# Crystals of space group Pm that contain oxygen: band gap and effective hole mass

The band gap and effective hole mass of 6 crystals of space group Pm that contain oxygen were calculated with PBE. The program was CP2K. The results are in the table. The structures used here come from an earlier relaxation with r2SCAN. Unlike the other values, the mean atomic mass follows directly from the formula.

| crystal | band gap (eV) | hole mass (mₑ) | mean atomic mass (u) |
|---|---|---|---|
| ZrHfSnPb3O9 | 2.7 | 0.740 | 77 |
| SiGe2SnO8 | 1.7 | 1.428 | 35 |
| ZrSiGe2O8 | 1.5 | 1.613 | 33 |
| La3Y3Ta2O14 | 3.6 | 1.936 | 58 |
| La3Y3Nb2O14 | 3.0 | 1.955 | 50 |
| TaVO5 | 1.0 | 2.015 | 45 |

La3Y3Ta2O14 has the largest band gap in the table, 3.6 eV. The smallest band gap belongs to TaVO5, with 1.0 eV. Crystals with a higher mean atomic mass mostly have a larger band gap as well. Not every pair follows the trend. Take ZrHfSnPb3O9 and La3Y3Ta2O14, with a mean atomic mass of 77 u and 58 u. The band gap values are 2.7 eV and 3.6 eV. So the band gap of ZrHfSnPb3O9 is smaller, against the trend. Keep in mind that PBE usually gives band gaps smaller than the measured values.